### Crystals that contain tin: calculated volume per atom and density

This table reports calculated volume per atom and density for 11 crystals that contain tin. The calculations used HSE06 in the unnamed plane-wave code.

```
crystal	structure	volume per atom (Å³)	density (g/cm³)
SnPb3Te4	C2/m	34.0	7.642
GeSn2TeSe3	Cm	27.2	5.889
ZnSnAsP	R3m	24.2	4.975
AgSn	NiAs type	23.3	8.060
In2Cu2SnSb	P-4m2	22.1	7.470
CuSn2	I4/mcm	21.0	7.918
PtSn	NiAs type	20.1	12.934
CoIr2Sn3	Cmmm	18.6	11.879
Au7Sn	Fm-3m	18.2	17.076
InCo4Sn2Sb	I4/mmm	16.8	8.789
Cu2AgSn	Amm2	16.1	9.111
```

Across the table, volume per atom and density tend to run in opposite directions: crystals with a larger volume per atom mostly have a lower density. PtSn and InCo4Sn2Sb depart from this tendency. PtSn has the larger volume per atom (20.1 Å³ against 16.8 Å³), yet its density (12.934 g/cm³) is higher than that of InCo4Sn2Sb (8.789 g/cm³). PtSn has more volume per atom than InCo4Sn2Sb and is nonetheless denser. The explanation is its higher mean atomic mass, 156.9 u against 88.7 u, since density is the mean atomic mass over the volume per atom. SnPb3Te4 has the largest volume per atom in the table (34.0 Å³), and Cu2AgSn the smallest volume per atom (16.1 Å³). Whether each of these crystals can actually be made is not shown by such calculations. Some are known only on paper.